For 9 crystals that contain sulfur, elastic constant C11 and shear modulus were computed using MACE-MPA-0 in MACE, and the results are collected below.

```
crystal  structure  C11 (GPa)  shear modulus (GPa)
CaNbSO2     P4/mmm      334.2                   43
Ce2CuS4     I4/mmm      149.1                   22
MnCoS2        R-3m      128.4                   35
CdS      rock salt      113.3                   31
Zn4CdS5      I-4m2      112.1                   27
NaSbS2        R-3m       79.6                   23
MgHg3S4       P3m1       70.7                   14
BaSO4        F-43m       60.9                   17
CdSnTeS        R3m       57.1                    7
```

The shear modulus mostly follows the elastic constant C11: the higher the one, the higher the other, with some exceptions. Compare Ce2CuS4 with CdS. The elastic constant C11 of Ce2CuS4 is 149.1 GPa, that of CdS 113.3 GPa, and yet the shear modulus of Ce2CuS4 (22 GPa) is lower than that of CdS (31 GPa). The shear modulus ranges from 7 GPa for CdSnTeS to 43 GPa for CaNbSO2.